Band gap and mean nearest-neighbour distance of crystals that contain aluminium

The entries in the table are the band gap and mean nearest-neighbour distance of 13 crystals that contain aluminium, computed with r2SCAN in the unnamed plane-wave code. The column with the mean atomic mass is taken from the formula of each crystal rather than computed.

```
crystal             band gap (eV)  mean atomic mass (u)  mean nearest-neighbour distance (Å)
Ti2AlMo (Heusler)             0.0                    55                                 2.74
Al2GaIn2N5 (R3m)              1.1                    42                                 1.95
Al5Cu (I4/mcm)                0.0                    33                                 2.57
LaAl4 (I4/mmm)                0.0                    49                                 2.75
Ti3AlRu2 (P4/mmm)             0.0                    62                                 2.66
Mn3Al2Re (Amm2)               0.0                    67                                 2.45
TaNbAl6 (Amm2)                0.0                    54                                 2.71
YAl4N5 (I4/mmm)               1.2                    27                                 1.97
AlIrBi2O6 (P4/mmm)            0.0                    73                                 2.06
TiTaNbAl5 (P4/mmm)            0.0                    57                                 2.79
Al2In2AsP3 (Pmm2)             1.7                    56                                 2.44
Ba2ScAl3O8 (P3)               4.3                    38                                 1.92
Al7Ni (C2/m)                  0.0                    31                                 2.67
```

Of the crystals listed, TiTaNbAl5 has the largest mean nearest-neighbour distance, 2.79 Å, and Ba2ScAl3O8 the smallest, 1.92 Å. There is a general tendency in the table for the mean nearest-neighbour distance to be smaller when the band gap is larger. An exception is found in Al2In2AsP3 and Al2GaIn2N5, where the crystal with the larger band gap, Al2In2AsP3 (1.7 eV against 1.1 eV), has the larger mean nearest-neighbour distance, 2.44 Å against 1.95 Å.